Crystals of space group Imm2: band gaps from calculation

Listed here are 10 crystals of space group Imm2 together with their band gaps, which were obtained from PBEsol calculations in VASP 6.6.1. The mean atomic mass is not a calculated result but follows directly from the chemical formula.

| crystal | band gap (eV) | mean atomic mass (u) |
|---|---|---|
| RbBr | 4.01 | 82.7 |
| BP | 0.70 | 20.9 |
| GaAs | 0.37 | 72.3 |
| HgSb | 0.00 | 161.2 |
| AlAs | 1.24 | 51.0 |
| CdTe | 0.63 | 120.0 |
| ReSb | 0.00 | 154.0 |
| MgS | 3.32 | 28.2 |
| NbAs | 0.00 | 83.9 |
| GaSb | 0.02 | 95.7 |

Crystals with a larger band gap tend to have a lower mean atomic mass. Compared with BP, RbBr has a larger band gap (4.01 eV vs. 0.70 eV) and still a higher mean atomic mass (82.7 u vs. 20.9 u), contrary to the trend.